What we had here were 7 crystals of space group Immm that contain selenium, and for each of them we calculated the minimum direct gap, shear modulus, mean nearest-neighbour distance and transverse speed of sound with PBEsol, using the unnamed code.

| crystal | minimum direct gap (eV) | shear modulus (GPa) | mean nearest-neighbour distance (Å) | transverse speed of sound (km/s) |
|---|---|---|---|---|
| Pb3Se2S | 0.164 | 30.9 | 2.99 | 1.9 |
| Pb3SeS2 | 0.164 | 31.5 | 2.96 | 2.0 |
| Lu2Se3 | 1.647 | 29.9 | 2.77 | 2.0 |
| Y2Se3 | 1.731 | 24.9 | 2.82 | 2.3 |
| Mg2SnSe3 | 0.936 | 33.0 | 2.75 | 2.6 |
| Sc2Se3 | 1.159 | 34.0 | 2.67 | 2.7 |
| Al2Se3 | 1.139 | 39.9 | 2.51 | 2.9 |

We saw mean nearest-neighbour distance run against transverse speed of sound in the main, so that a higher transverse speed of sound usually went with a smaller mean nearest-neighbour distance. An exception we marked was Y2Se3. Its transverse speed of sound of 2.3 km/s was higher than the 2.0 km/s of Lu2Se3, but its mean nearest-neighbour distance of 2.82 Å came out larger than the 2.77 Å of Lu2Se3. Looking down the mean nearest-neighbour distance column, Pb3Se2S came out on top with 2.99 Å, while Al2Se3 was at the other end with 2.51 Å.